# Calculated elastic constant C12, density and longitudinal speed of sound for crystals that contain palladium

The table lists the elastic constant C12, density and longitudinal speed of sound of 9 crystals that contain palladium, calculated with CHGNet 0.3.0 in the chgnet package. The mean atomic mass follows from the chemical formula alone and did not need any calculation.

\begin{tabular}{lrrrr}
\hline
crystal & mean atomic mass (u) & C12 (GPa) & density (g/cm³) & longitudinal speed of sound (km/s) \\
\hline
Cu3Pd (Cu3Au type) & 74.26 & 132.08 & 9.638 & 4.345 \\
Au3Pd (P-6m2) & 174.33 & 119.82 & 16.607 & 2.765 \\
Co3CuPd4O8 (R-3m) & 49.63 & 119.60 & 7.532 & 5.092 \\
CoCu3Pd4O8 (R-3m) & 50.20 & 112.45 & 7.330 & 4.943 \\
LaPd3 (Cu3Au type) & 114.54 & 94.63 & 10.043 & 3.543 \\
Be5Pd (F-43m) & 25.25 & 82.75 & 4.637 & 6.196 \\
CaPd5 (P6/mmm) & 95.36 & 80.35 & 8.496 & 4.110 \\
Cd3Pd (Cu3Au type) & 110.91 & 78.82 & 9.555 & 3.224 \\
Mg2Pd (antifluorite) & 51.68 & 36.29 & 4.027 & 3.837 \\
\hline
\end{tabular}

For the longitudinal speed of sound, the extremes are Be5Pd at 6.196 km/s and Au3Pd at 2.765 km/s. In most cases, a crystal with a higher mean atomic mass has a lower longitudinal speed of sound. The tendency does not hold for Cu3Pd and Mg2Pd: Cu3Pd has the higher mean atomic mass, 74.26 u against 51.68 u, but a higher longitudinal speed of sound, 4.345 km/s against 3.837 km/s.